**Crystals of 5 elements: shear modulus, Debye temperature and density**

Here we turn to 7 crystals of 5 elements, whose shear modulus, Debye temperature and density were calculated with PBEsol. All calculations were made in the unnamed plane-wave code, and the table below sets out the results.

| crystal | shear modulus (GPa) | elastic Debye temperature (K) | density (g/cm³) |
|---|---|---|---|
| CdAg2GeSe2S2 (Fmm2) | 16.11 | 201.34 | 5.4 |
| AlGaCuAgTe4 (I-4) | 20.84 | 209.20 | 5.7 |
| BaSrCa2Sb2O (Imm2) | 24.68 | 248.28 | 4.6 |
| Ba2SrCaCu4Bi4 (C2/m) | 29.34 | 215.91 | 7.6 |
| YScAlGaN4 (Cm) | 75.87 | 555.22 | 5.2 |
| Ti3Al3Co2IrRu3 (Imm2) | 130.75 | 539.63 | 8.8 |
| Zn2AlAgSe3S (Cm) | 24.57 | 263.80 | 5.0 |

A higher Debye temperature mostly goes together with a higher shear modulus in this table, although some crystals depart from this. Zn2AlAgSe3S is an exception: its Debye temperature is higher than that of Ba2SrCaCu4Bi4 (263.80 K against 215.91 K), yet its shear modulus is lower, 24.57 GPa against 29.34 GPa. Of all the crystals in the table, Ti3Al3Co2IrRu3 has the highest shear modulus, 130.75 GPa, and CdAg2GeSe2S2 the lowest, 16.11 GPa.

These calculations do not tell us whether every crystal listed can be made. Some of them have so far existed only on paper.